For each of 7 elemental crystals, the table lists the density of states near the Fermi level, longitudinal speed of sound, transverse speed of sound and elastic constant C11. These are computed values, obtained with rVV10 as implemented in VASP 6.6.1.

| crystal | DOS within 0.2 eV of the Fermi level (states/eV per atom) | longitudinal speed of sound (km/s) | transverse speed of sound (km/s) | C11 (GPa) |
|---|---|---|---|---|
| Au (fcc) | 0.30 | 2.953 | 0.964 | 143.55 |
| Sn (diamond) | 0.12 | 3.370 | 1.868 | 51.91 |
| Pt (fcc) | 2.00 | 3.820 | 1.558 | 276.13 |
| Pd (fcc) | 2.40 | 4.381 | 1.891 | 190.04 |
| Cu (fcc) | 0.31 | 4.821 | 2.358 | 169.96 |
| Re (fcc) | 0.88 | 5.414 | 2.980 | 529.12 |
| Tc (fcc) | 1.16 | 6.490 | 3.466 | 412.70 |

The highest elastic constant C11 in the table belongs to Re, at 529.12 GPa. The lowest belongs to Sn, at 51.91 GPa. If one sorts the crystals by elastic constant C11, the longitudinal speed of sound mostly increases along with it: a higher elastic constant C11 tends to come with a higher longitudinal speed of sound. One exception is Pt. Its elastic constant C11 is higher than that of Cu (276.13 GPa against 169.96 GPa), and still its longitudinal speed of sound, at 3.820 km/s, is lower than that of Cu, at 4.821 km/s.